This table lists the surface energy and mean nearest-neighbour distance of 11 films that contain selenium. All values were calculated with PET-OMAD-S in UPET.

```
crystal          crystal structure    film  surface energy (J/m²)  mean nearest-neighbour distance (Å)
CdHg2Se2S(100)              Cmc2_1  19.2 Å                   0.16                                 2.56
SrMgSe2(110)                P4/mmm  14.8 Å                   0.22                                 2.82
ZnHgSe2(10-10)              P6_3mc  11.0 Å                   0.28                                 2.46
ZnCd4Se3S2(100)               Imm2   8.3 Å                   0.36                                 2.44
ZnCd4Se2S3(100)               Imm2   8.2 Å                   0.36                                 2.43
Zn2CdSe2S(010)                  Cm   8.1 Å                   0.37                                 2.36
Cd5SeS4(11-20)                 R3m   6.3 Å                   0.43                                 2.48
Pb3SeS2(001)                  Immm  19.0 Å                   0.49                                 2.87
ScTlSe2(11-20)                R-3m   7.8 Å                   0.52                                 2.71
CdPbSe2(11-20)                R-3m   6.2 Å                   0.53                                 2.71
PdPtSe4(001)                P2_1/c  11.8 Å                   0.63                                 2.39
```

The surface energy and the mean nearest-neighbour distance do not follow each other in any clear way in this set. Pb3SeS2(001) has the largest mean nearest-neighbour distance in the table, at 2.87 Å. Zn2CdSe2S(010) has the smallest mean nearest-neighbour distance, at 2.36 Å.